Here we have calculated the minimum direct gap, formation energy and effective hole mass for 11 crystals that contain zinc, using PBEsol as the method and VASP as the program, and collected the results in a table.

```
crystal      structure  minimum direct gap (eV)  formation energy (eV/atom)  hole mass (mₑ)
ZnAl3GaCdO8        R3m                      2.8                      −2.413           0.989
ZnBeO2           I-42d                      2.7                      −2.130           1.023
ZnSiBi2O6           R3                      3.0                      −1.756           1.329
MgZn5S6           P3m1                      2.2                      −0.905           0.468
Zn7Se2S5           R3m                      1.4                      −0.763           0.385
ZnBeS2           P-6m2                      2.1                      −0.645           0.531
TiZnSb2S6           R3                      0.8                      −0.616           0.573
Zn5TeSe4          Imm2                      0.9                      −0.601           0.233
Zn3Hg2SeS4       I-4m2                      0.3                      −0.534           0.151
ZnCd4Te5            Cm                      0.7                      −0.378           0.150
NbZn2BiN4           Pm                      1.1                      −0.129           0.657
```

Of all the crystals listed, NbZn2BiN4 has the highest formation energy (−0.129 eV/atom) and ZnAl3GaCdO8 the lowest (−2.413 eV/atom). The formation energy and the minimum direct gap generally move in opposite directions here: where the formation energy is higher, the minimum direct gap is usually smaller.

We should not expect the rule to hold for every pair. For NbZn2BiN4 and TiZnSb2S6, the formation energy values are −0.129 eV/atom and −0.616 eV/atom, so NbZn2BiN4 has the higher one, but the minimum direct gap values are 1.1 eV and 0.8 eV, and the minimum direct gap of NbZn2BiN4 is larger. Among the crystals listed, 3 contain oxygen. Their formation energy averages −2.100 eV/atom, compared with −0.571 eV/atom for the others.